**Log entry, point defects in crystals that contain hafnium: change in volume per atom, distance to the site's neighbours and maximum atomic spin moment**

For this entry we calculated the change in volume per atom, distance to the site's neighbours and maximum atomic spin moment of 10 point defects in crystals that contain hafnium, using PBEsol as implemented in VASP 6.6.1.

```
crystal,crystal structure,defect,change in volume (%),mean distance to neighbours (Å),max. spin moment of an atom (μB)
HfWO4,Cmmm,"Mo-doped, cell of 24 atoms",0.60,2.094,2.027
ZrHfSi2O8,P-4m2,12.5% N,1.21,1.881,0.529
HfSnO4,Cmmm,"12.5% N, −0.8% biaxial strain in the (010) plane",0.26,2.092,0.522
HfO2,P2_12_12,6.25% N,0.65,2.163,0.512
HfTiO4,Pmc2_1,6.25% N,1.53,1.881,0.496
Sr2HfTiO6,I4/m,8.33% N,0.98,2.045,0.451
Zr2HfTiO8,Cmmm,"N-doped, cell of 24 atoms",0.84,2.108,0.443
BaHf2PbO6,Pmm2,8.33% N,1.04,2.147,0.441
CaHfNi10,P6/mmm,3.33% Cd,2.09,2.522,0.281
Zr3HfO8,P-4m2,16.7% Y,1.95,2.251,0.088
```

Crystals with a larger change in volume per atom tend to have a smaller maximum atomic spin moment, though this is a tendency and not a strict rule. Take ZrHfSi2O8 with 12.5% N (change in volume per atom 1.21 %, maximum atomic spin moment 0.529 μB) and N-doped Zr2HfTiO8 (change in volume per atom 0.84 %, maximum atomic spin moment 0.443 μB). The first has the larger change in volume per atom, but its maximum atomic spin moment is larger, which goes against the trend. No crystal in the table has a maximum atomic spin moment above that of Mo-doped HfWO4 (2.027 μB) or below that of Zr3HfO8 with 16.7% Y (0.088 μB).